## Mean nearest-neighbour distance and density for a set of crystals of space group Immm

This table holds 11 crystals of space group Immm. For each one it gives the mean nearest-neighbour distance and density, as calculated with PBEsol in VASP.

```json
[
  {"crystal": "Hf3TiO8", "mean nearest-neighbour distance (Å)": 2.008, "density (g/cm³)": 8.314},
  {"crystal": "Zr2Ti2NbN5", "mean nearest-neighbour distance (Å)": 2.169, "density (g/cm³)": 6.909},
  {"crystal": "TaNb2N3", "mean nearest-neighbour distance (Å)": 2.172, "density (g/cm³)": 10.766},
  {"crystal": "Th2ZnN3", "mean nearest-neighbour distance (Å)": 2.209, "density (g/cm³)": 10.853},
  {"crystal": "Co2Pd3Si10", "mean nearest-neighbour distance (Å)": 2.345, "density (g/cm³)": 5.546},
  {"crystal": "K2Sr3La2O7", "mean nearest-neighbour distance (Å)": 2.407, "density (g/cm³)": 4.768},
  {"crystal": "Mn3Ga4", "mean nearest-neighbour distance (Å)": 2.482, "density (g/cm³)": 7.733},
  {"crystal": "K2PbO2", "mean nearest-neighbour distance (Å)": 2.523, "density (g/cm³)": 4.701},
  {"crystal": "K2PtS2", "mean nearest-neighbour distance (Å)": 2.707, "density (g/cm³)": 4.739},
  {"crystal": "YSe", "mean nearest-neighbour distance (Å)": 2.845, "density (g/cm³)": 6.049},
  {"crystal": "Sr3Al2Sn2", "mean nearest-neighbour distance (Å)": 2.973, "density (g/cm³)": 4.260}
]
```

- Crystals with a larger mean nearest-neighbour distance mostly have a lower density. There are exceptions.
- Among the departures from this tendency is Th2ZnN3. Its mean nearest-neighbour distance of 2.209 Å exceeds the 2.008 Å of Hf3TiO8, whereas its density (10.853 g/cm³) is higher than the 8.314 g/cm³ found for Hf3TiO8.
- Th2ZnN3 has the highest density in the table, 10.853 g/cm³. Sr3Al2Sn2 has the lowest, 4.260 g/cm³.
- Zr2Ti2NbN5 and TaNb2N3 have nearly the same mean nearest-neighbour distance: 2.169 Å and 2.172 Å. Their density differs clearly, 6.909 g/cm³ against 10.766 g/cm³.
- The mean density is 9.509 g/cm³ for the 3 crystals that contain nitrogen, and 5.764 g/cm³ for the rest.